## The density of states near the Fermi level, density, mean nearest-neighbour distance and formation energy of crystals of space group Cmmm

This table covers 8 crystals of space group Cmmm. Its columns show the density of states near the Fermi level, density, mean nearest-neighbour distance and formation energy. Each value is the result of a calculation with r2SCAN, done in VASP.

| crystal | DOS within 0.2 eV of the Fermi level (states/eV per atom) | density (g/cm³) | mean nearest-neighbour distance (Å) | formation energy (eV/atom) |
|---|---|---|---|---|
| TaNbAl6 | 0.13 | 5.8 | 2.71 | −0.43 |
| HfTiTe4 | 0.22 | 6.7 | 2.77 | −0.76 |
| Al4NiCuPt2 | 0.28 | 9.6 | 2.55 | −0.74 |
| InCu2Sn | 0.32 | 8.5 | 2.89 | 0.22 |
| Al4Sb3P | 0.46 | 5.1 | 2.79 | 0.25 |
| BaPd3O4 | 0.53 | 6.7 | 2.13 | −1.05 |
| TiNbO4 | 0.57 | 5.1 | 1.99 | −3.09 |
| Ti4Al3Ga | 0.75 | 4.5 | 2.80 | −0.48 |

There is a clear trend. A higher formation energy tends to come with a larger mean nearest-neighbour distance. A few crystals may break it. TaNbAl6 and HfTiTe4 go against the trend. The formation energy is −0.43 eV/atom for TaNbAl6 and −0.76 eV/atom for HfTiTe4. But the mean nearest-neighbour distance is 2.71 Å for TaNbAl6 and 2.77 Å for HfTiTe4, so it is smaller for TaNbAl6. At the top for formation energy stands Al4Sb3P, with 0.25 eV/atom. At the bottom stands TiNbO4, with −3.09 eV/atom. On average, the formation energy is −1.44 eV/atom for the 3 crystals that contain titanium, and −0.35 eV/atom for the others.